# A computational survey of mean nearest-neighbour distance and formation energy in crystals that contain arsenic

We report the mean nearest-neighbour distance and formation energy of 8 crystals that contain arsenic, calculated at the PBEsol level with VASP. The column for mean atomic mass is taken from the formula and is not a result of the calculations.

```
crystal     structure  mean nearest-neighbour distance (Å)  formation energy (eV/atom)  mean atomic mass (u)
NaSrAs          P-62m                               3.0585                       -0.87                    62
Al4Ga4AsN7         Cm                               1.9336                       -0.80                    35
Sc2AlAs2P       P-6m2                               2.5160                       -0.55                    50
Al8As4P3N         R3m                               2.2552                       -0.48                    39
SrAs2S6         P-31m                               2.4240                       -0.34                    48
RbAu3AsI         P3m1                               2.6627                       -0.24                   146
In4Sb2AsP          Cm                               2.6457                       -0.11                   101
Al2SbAs         P-6m2                               2.6912                       -0.10                    63
```

Values of the mean nearest-neighbour distance range from 1.9336 Å for Al4Ga4AsN7 to 3.0585 Å for NaSrAs. In broad terms, the mean nearest-neighbour distance tends to be larger where the mean atomic mass is higher. Comparing RbAu3AsI with NaSrAs illustrates a departure from the trend. With a mean atomic mass of 146 u against 62 u, RbAu3AsI might be expected to follow the pattern, yet its mean nearest-neighbour distance of 2.6627 Å is smaller than the 3.0585 Å found for NaSrAs.